# Crystals of space group I-4m2: calculated mean nearest-neighbour distance, density and maximum zone-centre phonon frequency without LO shift

Table 1 gives calculated values of mean nearest-neighbour distance, density and maximum zone-centre phonon frequency without LO shift for 6 crystals of space group I-4m2. The calculations used rev-vdW-DF2 and were run in CP2K.

| crystal | mean nearest-neighbour distance (Å) | density (g/cm³) | max. phonon at Γ, no LO shift (cm⁻¹) |
|---|---|---|---|
| ZrHfO4 | 2.067 | 6.50 | 622 |
| ZrHfS4 | 2.523 | 4.80 | 327 |
| Si3Ge5Pb2 | 2.528 | 5.46 | 356 |
| AlIn2As3 | 2.585 | 4.87 | 335 |
| ZrHfSe4 | 2.658 | 6.23 | 204 |
| AlIn2Sb3 | 2.793 | 5.01 | 295 |

In most cases, a higher maximum zone-centre phonon frequency without LO shift goes with a smaller mean nearest-neighbour distance. Si3Ge5Pb2 runs against this tendency when compared with ZrHfS4. Its maximum zone-centre phonon frequency without LO shift is higher, with 356 cm⁻¹ as opposed to 327 cm⁻¹. Its mean nearest-neighbour distance, however, is larger, with 2.528 Å as opposed to 2.523 Å. At 2.793 Å, the mean nearest-neighbour distance of AlIn2Sb3 is the largest in the set. At 2.067 Å, that of ZrHfO4 is the smallest.